For 9 films that contain silicon, the table reports the electron affinity and ionisation energy as calculated with PBE+D3(BJ) in CP2K. The geometries rest on a prior relaxation with PBE, a different method from the one used for the values.

| crystal | crystal structure | film | electron affinity (eV) | ionisation energy (eV) |
|---|---|---|---|---|
| SiGe2Pb3C6(10-10) | P31m | 5.2 Å | 4.2 | 4.298 |
| Si2GeC(11-20) | P3m1 | 6.9 Å | 4.4 | 4.496 |
| Si3C(11-20) | P3m1 | 3.4 Å | 4.6 | 4.738 |
| SiPbC2(11-20) | P3m1 | 3.4 Å | 4.2 | 4.984 |
| MgSiO3(0001) | R-3 | 9.1 Å | 0.9 | 5.283 |
| MgSiN2(010) | Pna2_1 | 9.7 Å | 2.7 | 5.623 |
| Si3N4(0001) | P6_3/m | 4.4 Å | 4.7 | 6.038 |
| SnSiO4(100) | P2_1 | 4.6 Å | 5.2 | 7.979 |
| SiO2(110) | C222_1 | 4.4 Å | 2.7 | 8.467 |

Knowing the ionisation energy of a crystal here says little about its electron affinity. The 3 crystals that contain oxygen have a mean electron affinity of 2.9 eV, the others a mean of 4.1 eV. At 5.2 eV, the electron affinity of SnSiO4(100) is the largest in the table. The smallest electron affinity belongs to MgSiO3(0001), with 0.9 eV.